Project table of films that contain sulfur with electron affinity, minimum direct gap and ionisation energy

The table below lists the electron affinity, minimum direct gap and ionisation energy of 13 films that contain sulfur, all calculated with PBE in GPAW. Keep in mind that the geometries were taken from a PBEsol relaxation done beforehand.

| crystal | crystal structure | film | electron affinity (eV) | minimum direct gap (eV) | ionisation energy (eV) |
|---|---|---|---|---|---|
| BaPbS2(11-20) | R-3m | 4.3 Å | 1.61 | 2.6 | 4.18 |
| BaHfS3(11-20) | P3m1 | 8.9 Å | 2.45 | 1.9 | 4.27 |
| Rb2S3(100) | Cmc2_1 | 7.4 Å | 2.73 | 1.7 | 4.42 |
| Pb2SeS(11-20) | P3m1 | 7.6 Å | 2.82 | 1.8 | 4.44 |
| In2CS(11-20) | R3m | 7.6 Å | 4.30 | 0.7 | 4.90 |
| CaPbS2(11-20) | R-3m | 4.1 Å | 2.29 | 2.7 | 4.96 |
| ScCuS2(11-20) | P3m1 | 7.4 Å | 3.59 | 1.4 | 4.99 |
| MgCd3Se2S2(010) | Cm | 6.3 Å | 3.87 | 2.0 | 5.84 |
| VBS4(100) | I-4 | 5.1 Å | 5.40 | 0.5 | 5.87 |
| Zn2CdHgS4(11-20) | P3m1 | 3.9 Å | 3.51 | 2.6 | 6.10 |
| CdS(11-20) | wurtzite | 8.2 Å | 4.20 | 1.9 | 6.11 |
| ZnS(11-20) | wurtzite | 7.6 Å | 3.43 | 2.8 | 6.25 |
| GaInS3(10-10) | R32 | 5.5 Å | 4.40 | 2.0 | 6.39 |

The ionisation energy ranges from 4.18 eV for BaPbS2(11-20) up to 6.39 eV for GaInS3(10-10). Where the electron affinity is larger, the ionisation energy is usually higher too.

Take In2CS(11-20) (electron affinity 4.30 eV, ionisation energy 4.90 eV) and ZnS(11-20) (electron affinity 3.43 eV, ionisation energy 6.25 eV). The first has the larger electron affinity, but its ionisation energy is lower, which goes against the trend. For the 3 entries that contain lead, the mean ionisation energy comes to 4.53 eV. For all other entries it is 5.51 eV.